Results for crystals of space group Pmm2: maximum zone-centre phonon frequency without LO shift, minimum optical phonon frequency and mean nearest-neighbour distance

Each of the 12 crystals of space group Pmm2 in the table was calculated with PET-MAD-S 1.6 in UPET, and the columns give the resulting maximum zone-centre phonon frequency without LO shift, minimum optical phonon frequency and mean nearest-neighbour distance.

| crystal | max. phonon at Γ, no LO shift (cm⁻¹) | min. optical phonon at Γ (cm⁻¹) | mean nearest-neighbour distance (Å) |
|---|---|---|---|
| InAg3 | 157.31 | 66.99 | 2.93 |
| BaCaAg2Si2 | 311.45 | 77.40 | 2.78 |
| Hg3SbP | 195.85 | -53.23 | 2.71 |
| AlGa3Sb3P | 371.61 | 56.18 | 2.57 |
| AlGa3SbAs3 | 369.24 | 61.71 | 2.48 |
| MoTeSe6 | 402.16 | -101.10 | 2.47 |
| TaWMo2P4 | 438.62 | 113.81 | 2.47 |
| TaV3Si3Ge | 414.96 | -130.13 | 2.46 |
| Ta3Si5Ge8 | 397.92 | -58.90 | 2.43 |
| Zr2HfTiN4 | 663.06 | 158.59 | 2.22 |
| HfTi2MoN4 | 699.75 | 167.56 | 2.15 |
| BAsC2 | 985.41 | 359.94 | 1.74 |

In this table, the maximum zone-centre phonon frequency without LO shift tends to fall as the mean nearest-neighbour distance rises. The tendency does not hold for TaWMo2P4 and Ta3Si5Ge8. With 2.47 Å against 2.43 Å, TaWMo2P4 leads in mean nearest-neighbour distance, while its maximum zone-centre phonon frequency without LO shift of 438.62 cm⁻¹ is higher than the 397.92 cm⁻¹ of Ta3Si5Ge8. The mean nearest-neighbour distance ranges from 1.74 Å for BAsC2 to 2.93 Å for InAg3. A negative frequency in the table stands for an imaginary mode, which indicates that the structure is not stable as given. Calculations like these do not tell whether every listed crystal can be made. Some have never been made and exist only on paper.